Computed band gap, electron affinity and ionisation energy for a set of films that contain lithium

The table lists the calculated band gap, electron affinity and ionisation energy of 12 films that contain lithium. All values were obtained with PBE0@PBE in GPAW. The geometries had been relaxed with PBEsol before the present calculations.

```
crystal           crystal structure                     film  band gap (eV)  electron affinity (eV)  ionisation energy (eV)
Li2CO3(001)                    C2/c                    8.4 Å          7.495                    0.44                   7.933
Li4TaAlO6(010)                 Amm2                   10.3 Å          5.949                    0.83                   6.781
Li4HN(001)                        –  10 Å, Li at the surface          2.563                    1.04                   3.603
Li2Se(111)             antifluorite                    3.4 Å          4.615                    1.11                   5.727
CaLiAlF6(11-20)                P312                    7.5 Å          9.188                    1.49                  10.680
Li4PCl(11-20)                  R-3m                    4.2 Å          3.082                    1.67                   4.752
LiNbO3(11-20)                   R3c                    5.1 Å          6.219                    1.68                   7.894
LiAgCl2(001)                      –  11 Å, Li at the surface          4.284                    2.55                   6.831
Li3PS4(100)                   I-42m                   11.1 Å          4.176                    2.64                   6.818
LiGaS2(100)                  Pna2_1                    6.5 Å          4.335                    2.79                   7.124
Li2TaNbO6(11-20)                R-3                   10.3 Å          5.751                    2.82                   8.570
LiAsSe2(010)                     Cc                    8.1 Å          1.967                    4.06                   6.024
```

As a tendency, the crystals with the larger band gaps also have the higher ionisation energies. Compared with LiGaS2(100), Li4TaAlO6(010) has a larger band gap (5.949 eV against 4.335 eV) but an ionisation energy that is lower (6.781 eV against 7.124 eV). This pair runs against the tendency. CaLiAlF6(11-20) shows the largest band gap in the table, 9.188 eV. The smallest band gap, 1.967 eV, belongs to LiAsSe2(010).